We calculated the electron affinity, ionisation energy and layer spacing of 8 sheets that contain bromine with rVV10, using the unnamed code, and the results are collected in the following table.

| crystal | form | electron affinity (eV) | ionisation energy (eV) | layer spacing (Å) |
|---|---|---|---|---|
| PbBr2 | 5 layers | 4.57 | 6.901 | 6.2319 |
| CrSBr | 2 layers | 5.46 | 5.918 | 7.9734 |
| GePbI2Br2 | 3 layers | 4.48 | 6.388 | 6.6403 |
| InBiI2Br4 | 3 layers | 4.78 | 6.681 | 6.5607 |
| MoTe4Br | 2 layers | 4.27 | 5.123 | 6.7049 |
| MnNiBr2Cl2 | 2 layers | 5.70 | 5.916 | 6.0758 |
| BiBrO | 3 layers | 5.20 | 7.280 | 8.2651 |
| Ge2BrN | 2 layers | 4.61 | 5.659 | 10.7057 |

Of all entries, BiBrO shows the highest ionisation energy, 7.280 eV, and MoTe4Br the lowest, 5.123 eV. In the present data, the electron affinity gives no reliable indication of the ionisation energy.